## Calculated electron affinity, ionisation energy and minimum direct gap of films with (100) faces

This entry covers 7 films with (100) faces. Their electron affinity, ionisation energy and minimum direct gap were calculated with HSE06@PBE, using GPAW 26.7.0. The geometries used here come from an earlier relaxation with r2SCAN.

```
crystal        crystal structure              film  electron affinity (eV)  ionisation energy (eV)  minimum direct gap (eV)
Si3Sn(100)                  P2/m  22.8 Å, H-capped                   3.704                    4.58                      0.9
CO2(100)                P4_12_12             4.0 Å                   2.464                    9.39                      6.9
SiGe2(100)                  C2/m  17.8 Å, H-capped                   3.277                    4.62                      1.4
HfGeO4(100)                 Cmmm             6.5 Å                   5.886                    9.31                      3.4
LiC(100)                    Immm            10.9 Å                   2.272                    6.91                      4.7
BSbO4(100)                   I-4            12.0 Å                   3.536                    7.70                      4.4
AlGa2As3(100)               Imm2             4.0 Å                   3.349                    5.80                      2.6
```

A higher ionisation energy usually goes with a larger minimum direct gap here. This is a tendency, not a strict rule. Compare HfGeO4(100) with LiC(100). The ionisation energy of HfGeO4(100) is higher, at 9.31 eV versus 6.91 eV. Its minimum direct gap, at 3.4 eV versus 4.7 eV, is smaller all the same. Split the table into the 3 crystals that contain oxygen and the rest. The mean minimum direct gap is 4.9 eV for the first group and 2.4 eV for the second.